### Electron affinity, ionisation energy and minimum direct gap of films with (100) faces

For 9 films with (100) faces, the electron affinity, ionisation energy and minimum direct gap were calculated with HISS using the unnamed code. The results are collected in the following table. The crystal structures had been relaxed with HSE06 beforehand.

```
crystal         crystal structure    film  electron affinity (eV)  ionisation energy (eV)  minimum direct gap (eV)
GaAg2BS4(100)                 I-4  11.0 Å                     4.1                   6.649                      2.7
Ga2O3(100)                   Pbcn   3.7 Å                     3.8                   8.219                      4.6
Cd2SiSnP4(100)                I-4  14.4 Å                     3.7                   5.546                      1.8
BeAg2SnS4(100)                I-4  14.1 Å                     3.5                   6.379                      2.9
ZnP2(100)                  Pna2_1   9.2 Å                     3.3                   5.601                      2.7
Ba2HfSe4(100)              I4/mmm   7.7 Å                     3.0                   4.906                      2.1
SrAlGaSe4(100)             P4/nbm   3.8 Å                     2.9                   6.669                      3.8
SrS3(100)                    Aea2  13.5 Å                     2.7                   5.410                      2.7
TaZn2N3(100)               Cmc2_1  14.6 Å                     2.6                   6.606                      4.2
```

The crystals Ga2O3(100) and Ba2HfSe4(100) mark the two ends of the range in ionisation energy, with 8.219 eV and 4.906 eV, respectively. As a rule, though not without exceptions, a higher ionisation energy is accompanied by a larger minimum direct gap. A counterexample is provided by GaAg2BS4(100) and BeAg2SnS4(100). The former has the higher ionisation energy, 6.649 eV as opposed to 6.379 eV, but the smaller minimum direct gap, 2.7 eV as opposed to 2.9 eV. A similar ionisation energy does not imply a similar minimum direct gap. For GaAg2BS4(100) and TaZn2N3(100), the ionisation energy is 6.649 eV and 6.606 eV, respectively, while the minimum direct gap is 2.7 eV and 4.2 eV. Taken as a group, the 3 crystals that contain gallium have a mean ionisation energy of 7.179 eV, against 5.741 eV for the rest of the table.